# Table of formation energy, effective electron mass and volume per atom for crystals that contain titanium

The data set covers 8 crystals that contain titanium. For each crystal it gives formation energy, effective electron mass and volume per atom, calculated with PBEsol using Quantum ESPRESSO. Whether all of these crystals can be made is not shown by these calculations. Some have never been made.

| crystal | formation energy (eV/atom) | electron mass (mₑ) | volume per atom (Å³) |
|---|---|---|---|
| BaSrZrTiO6 (Pmmm) | -3.2957 | 0.6 | 13.270 |
| SrCaTi2O6 (P4/mmm) | -3.2382 | 0.5 | 11.572 |
| NaLaTi2O6 (P4/mmm) | -3.1494 | 0.6 | 11.555 |
| ZrTiO4 (Pnc2) | -3.3096 | 2.6 | 11.221 |
| ZrTiMn2O6 (R3) | -2.5314 | 2.2 | 11.260 |
| Cs4TiSe4 (P-43m) | -1.2138 | 1.7 | 39.233 |
| Ba2ZrTiO6 (Fm-3m) | -3.2979 | 0.6 | 13.507 |
| BaSrTi2O6 (Imm2) | -3.2445 | 0.6 | 12.298 |

The formation energy ranges from -3.3096 eV/atom for ZrTiO4 to -1.2138 eV/atom for Cs4TiSe4. The volumes per atom and the formation energies in this table are not clearly related.